**Crystals that contain nitrogen: band gaps**

For 16 crystals that contain nitrogen we have calculated the band gaps with LDA, and the runs were done in GPAW with local orbitals. The results are tabulated below. The crystal structures had been relaxed beforehand with PBEsol. No calculation was needed for the mean atomic mass, which is fixed by the formula.

```
crystal            band gap (eV)  mean atomic mass (u)
Sc2InN3 (P-3m1)             0.92                    41
NaS3N (R-3c)                0.00                    27
AlGa5As2N4 (P3m1)           0.00                    48
YSc2N3 (P-3m1)              0.00                    37
NaSe3N (R-3c)               0.00                    55
Fe2N (P-31m)                0.00                    42
V3N (P-6m2)                 0.00                    42
AlSnBrN2 (I-4m2)            0.17                    51
Si5GeN8 (R-3m)              2.29                    23
ZrSi5N8 (R-3m)              1.27                    25
NaNO3 (R-3c)                2.87                    17
Si5SnN8 (R-3m)              2.39                    27
Co4N (Pm-3m)                0.00                    50
SiGeN2O (Cm)                3.79                    29
HfSi5N8 (R-3m)              1.58                    31
GaIn2BN4 (Pm)               0.77                    46
```

Where the mean atomic mass is higher, the band gap is mostly smaller, though not in every case. It does not hold for GaIn2BN4 against NaS3N: mean atomic mass 46 u against 27 u, but band gap 0.77 eV against 0.00 eV, so the band gap of GaIn2BN4 is larger. Of the crystals listed, 5 contain silicon. Their mean band gap is 2.26 eV, whilst the others come to 0.43 eV.